Each row is one of 13 crystals of two elements. The columns give the density, elastic constant C12, Debye temperature and shear modulus. These are calculated values, obtained with MACE-MPA-0 in MACE 0.3.16.

| crystal | structure | density (g/cm³) | C12 (GPa) | elastic Debye temperature (K) | shear modulus (GPa) |
|---|---|---|---|---|---|
| Mg7Ti | Fm-3m | 2.064 | 37.54 | 350.23 | 17.9 |
| Nb2S5 | I4/mmm | 2.327 | 55.38 | 228.32 | 11.5 |
| Al2Cu | antifluorite | 4.027 | 68.29 | 471.97 | 52.1 |
| LuAl5 | P6/mmm | 4.532 | 66.80 | 291.20 | 24.3 |
| BiSb7 | R3m | 6.668 | 24.37 | 153.02 | 14.5 |
| La7Co3 | P6_3mc | 6.855 | 33.85 | 162.29 | 14.8 |
| FeCu | P4/mmm | 8.280 | 59.81 | 372.57 | 53.9 |
| Ti3Au | Cu3Au type | 8.403 | 133.67 | 202.51 | 19.8 |
| CoCu3 | R-3m | 8.866 | 108.34 | 366.28 | 55.0 |
| MnCo3 | P-6m2 | 8.977 | 148.03 | 480.84 | 91.5 |
| ErLu | WC type | 9.526 | 34.42 | 176.75 | 25.9 |
| Ru3Mo | Cu3Au type | 11.450 | 207.83 | 519.23 | 167.5 |
| PtW3 | Pm-3n | 19.978 | 285.61 | 274.09 | 82.3 |

The table shows a trend. Where the density is higher, the shear modulus is mostly higher. One exception is La7Co3. It has a higher density than Al2Cu (6.855 g/cm³ against 4.027 g/cm³), but its shear modulus is lower (14.8 GPa against 52.1 GPa). Among these crystals, the density of PtW3 is highest, at 19.978 g/cm³. The density of Mg7Ti is lowest, at 2.064 g/cm³.